Films that contain hydrogen: work function and density of states near the Fermi level

The table lists the work function and density of states near the Fermi level of 7 films that contain hydrogen. All values were calculated with PBEsol in GPAW. A separate relaxation with PBE gave the crystal structures used here.

\begin{tabular}{lrrrr}
\hline
crystal & crystal structure & film & work function (eV) & DOS within 0.2 eV of the Fermi level (states/eV per atom) \\
\hline
LuH2(111) & – & 14 Å, H at the surface & 3.1 & 0.16 \\
Lu5H8I2(111) & – & 14 Å, I at the surface & 3.5 & 0.15 \\
ZrH(101) & P4\_2/mmc & 10.9 Å & 3.9 & 0.77 \\
VMoH(010) & Cm & 4.7 Å & 4.0 & 0.89 \\
TiH2(111) & fluorite & 17.9 Å & 4.2 & 0.67 \\
Sn3H(111) & – & 12 Å, H-capped, H at the surface & 4.5 & 0.03 \\
NiHI(11-20) & P6\_3/mmc & 11.1 Å & 5.2 & 0.65 \\
\hline
\end{tabular}

The smallest work function belongs to LuH2(111) (3.1 eV). The largest belongs to NiHI(11-20) (5.2 eV). We find no clear link between the density of states near the Fermi level and the work function here.